# Calculated minimum direct gaps of crystals of space group R3c

This table contains 11 crystals of space group R3c. Their minimum direct gaps were computed with LDA in Quantum ESPRESSO. Prior to these calculations, the structures were relaxed with PBEsol. The mean atomic mass is not a result of the calculations but follows from the chemical formula.

| crystal | minimum direct gap (eV) | mean atomic mass (u) |
|---|---|---|
| Ag3SbS3 | 0.9 | 77 |
| Au3SbS3 | 1.0 | 116 |
| Au3AsS3 | 1.4 | 109 |
| Li3BiTe3 | 1.7 | 88 |
| Na3AsS3 | 2.2 | 34 |
| Li3BiSe3 | 2.3 | 67 |
| Na3SbS3 | 2.5 | 41 |
| Li3BiS3 | 2.6 | 47 |
| AlBiO3 | 2.9 | 57 |
| ScBiO3 | 3.2 | 60 |
| LiNbO3 | 3.5 | 30 |

A higher mean atomic mass is in general accompanied by a smaller minimum direct gap. One departure is seen for ScBiO3, whose mean atomic mass of 60 u is higher than the 34 u of Na3AsS3, while its minimum direct gap of 3.2 eV is larger than the 2.2 eV of Na3AsS3. A mean minimum direct gap of 3.2 eV is found for the 3 crystals that contain oxygen. The others average 1.8 eV.